**Calculated Poisson's ratio, elastic constant C33 and c-axis thermal expansion coefficient at 300 K for elemental crystals**

Below are Poisson's ratio, elastic constant C33 and c-axis thermal expansion coefficient at 300 K for 8 elemental crystals. Every value is a calculated result. The calculations used PET-OMAD-S and were run in UPET.

```
crystal        Poisson's ratio  C33 (GPa)  c-axis thermal expansion coefficient at 300 K (×10⁻⁶/K)
Sn (P6_3/mmc)            0.320       70.2                                                       −3
Os (hcp)                 0.243      808.1                                                        6
Si (I4_1/amd)            0.318      165.8                                                       27
Re (hcp)                 0.325      502.4                                                       12
Mg (hcp)                 0.266       67.7                                                       26
Lu (hcp)                 0.260       98.3                                                       13
Ti (P6/mmm)              0.283      197.4                                                       28
Tc (hcp)                 0.333      464.2                                                        7
```

In this table, the Poisson's ratio and the c-axis thermal expansion coefficient at 300 K show no clear relation. The Poisson's ratio ranges from 0.243 for Os to 0.333 for Tc. Sn and Si stand close together in Poisson's ratio, at 0.320 and 0.318. In c-axis thermal expansion coefficient at 300 K they are clearly apart, at -3 ×10⁻⁶/K and 27 ×10⁻⁶/K.